**Table of densities of states near the Fermi level: crystals of three elements**

The table collects calculated densities of states near the Fermi level for 8 crystals of three elements. The method was r2SCAN, and the program VASP. The calculations use structures that had previously been relaxed with PBE. The mean atomic mass needs no calculation of this kind, since it follows from the formula alone.

```
crystal   structure  mean atomic mass (u)  DOS within 0.2 eV of the Fermi level (states/eV per atom)
Ta3Ru5W2       P2/m                 141.6                                                      0.577
W3GeSn5        Fmm2                 135.3                                                      0.206
ZnPbS2       P4/mmm                  84.2                                                      0.169
Hf2MoN3       P-3m1                  82.5                                                      0.469
MnCoPd2        Pmmm                  81.7                                                      0.700
TaNbO4        I-4m2                  56.3                                                      0.239
NbWO5          I4mm                  51.0                                                      0.276
Ti4CN          Cmmm                  36.2                                                      0.524
```

Of all the crystals listed, MnCoPd2 has the highest density of states near the Fermi level (0.700 states/eV per atom) and ZnPbS2 the lowest (0.169 states/eV per atom). Knowing the mean atomic mass of a crystal in this table tells us little about its density of states near the Fermi level. With a mean atomic mass of 82.5 u, Hf2MoN3 is very close to MnCoPd2, at 81.7 u. The density of states near the Fermi level is another matter: 0.469 states/eV per atom for Hf2MoN3, 0.700 states/eV per atom for MnCoPd2.